For 11 films with (11-20) faces, we collect here the electron affinity, minimum direct gap and ionisation energy as calculated with PBE using GPAW with local orbitals.

```
crystal,crystal structure,film,electron affinity (eV),minimum direct gap (eV),ionisation energy (eV)
B2PN(11-20),R3m,7.3 Å,4.636,0.85,4.9
CdPbSeS(11-20),R3m,8.3 Å,3.459,1.83,4.9
Si3GeSn2(11-20),P3m1,"4.2 Å, H-capped",2.898,2.08,5.0
CdPbTeSe(11-20),R3m,8.7 Å,3.339,1.88,5.0
BP(11-20),R-3m,9.7 Å,4.750,0.75,5.1
BeCdHgTe3(11-20),P3m1,4.5 Å,3.309,2.08,5.4
ZnCdTe2(11-20),P3m1,9.0 Å,3.587,1.79,5.4
Mg2PBr(11-20),R3m,4.2 Å,3.455,2.28,5.4
CdHgSeS(11-20),R3m,6.5 Å,4.397,1.20,5.6
ScAgS2(11-20),R3m,5.6 Å,4.092,1.62,5.7
MgCdSeS(11-20),P3m1,8.4 Å,3.986,2.14,6.1
```

Among these crystals, Mg2PBr(11-20) has the largest minimum direct gap at 2.28 eV, while BP(11-20) has the smallest at 0.75 eV. In this set the electron affinity and the minimum direct gap pull in opposite directions: where the electron affinity is larger, the minimum direct gap is mostly smaller. Still, there are departures from the trend, such as MgCdSeS(11-20) and CdPbTeSe(11-20). Here MgCdSeS(11-20) has the larger electron affinity, at 3.986 eV against 3.339 eV, while its minimum direct gap is larger, at 2.14 eV against 1.88 eV. Of the crystals in the table, 3 contain phosphorus. Their mean minimum direct gap is 1.29 eV, against 1.83 eV for the others.